# Calculated values of electron affinity, ionisation energy and mean nearest-neighbour distance across sheets that contain cadmium

For 9 sheets that contain cadmium, we report the electron affinity, ionisation energy and mean nearest-neighbour distance as obtained from calculations with PBE+D3(BJ), run in GPAW.

```
crystal	form	electron affinity (eV)	ionisation energy (eV)	mean nearest-neighbour distance (Å)
CdI2	3 layers	3.914	6.24	2.9987
CdGeI4	2 layers	3.956	5.85	3.0009
ZnCdCl4	3 layers	3.985	7.83	2.5084
CdCl2	parallel, Cl over Cl	4.137	7.96	2.6497
HfCdCl6	single layer	4.261	7.96	2.4919
Cd2I3Cl	3 layers	4.273	6.30	2.8721
CdMoTeO6	2 layers	4.973	8.03	1.8668
TiCdCl6	2 layers	5.787	7.76	2.3926
CdGeI6	3 layers	5.946	5.97	2.8098
```

Looking at the ionisation energy and the mean nearest-neighbour distance side by side, one tends to fall as the other rises: a higher ionisation energy mostly comes with a smaller mean nearest-neighbour distance. One departure from this trend is CdCl2: its ionisation energy of 7.96 eV is higher than that of TiCdCl6 (7.76 eV), yet its mean nearest-neighbour distance, 2.6497 Å, is larger than the 2.3926 Å of TiCdCl6. HfCdCl6 and CdMoTeO6 have nearly the same ionisation energy, 7.96 eV and 8.03 eV, but clearly different mean nearest-neighbour distances, 2.4919 Å and 1.8668 Å. The mean nearest-neighbour distance is largest for CdGeI4, with 3.0009 Å, and smallest for CdMoTeO6, with 1.8668 Å.